### Crystals of four elements: formation energy, mean nearest-neighbour distance and band gap

We look at 11 crystals of four elements. Their formation energy, mean nearest-neighbour distance and band gap were calculated with r2SCAN. The code was VASP 6.6.1.

| crystal | structure | formation energy (eV/atom) | mean nearest-neighbour distance (Å) | band gap (eV) |
|---|---|---|---|---|
| Zr2HfTiO8 | Cm | -3.6767 | 2.01 | 3.32 |
| Lu2YAlO6 | R-3 | -3.6254 | 2.02 | 4.58 |
| ScAlIn2O6 | P-6m2 | -2.6714 | 2.00 | 2.82 |
| Cs2PtBr3F3 | Fmm2 | -1.8181 | 2.47 | 1.75 |
| HfTi2CN2 | Imm2 | -1.7046 | 2.15 | 0.00 |
| Lu4AsPSe3 | P-6m2 | -1.5244 | 2.76 | 0.00 |
| FeRuBi2O6 | R3 | -1.2768 | 2.08 | 0.00 |
| ScAl2Ga3N6 | Cm | -1.1716 | 1.93 | 3.22 |
| AlIn3As2P2 | P1 | -0.4486 | 2.48 | 1.14 |
| Ir3RuSi3Ge | R3 | -0.4454 | 2.50 | 0.00 |
| CdSnPbTe3 | P3m1 | -0.3841 | 3.13 | 0.00 |

The formation energy ranges from -3.6767 eV/atom for Zr2HfTiO8 to -0.3841 eV/atom for CdSnPbTe3. There is a tendency here. A larger band gap mostly means a lower formation energy. ScAl2Ga3N6 and HfTi2CN2 are one exception. The band gap of ScAl2Ga3N6 is larger (3.22 eV against 0.00 eV). But its formation energy is higher (-1.1716 eV/atom against -1.7046 eV/atom). 4 crystals here contain oxygen. Their mean formation energy is -2.8126 eV/atom. For the others, it is -1.0710 eV/atom.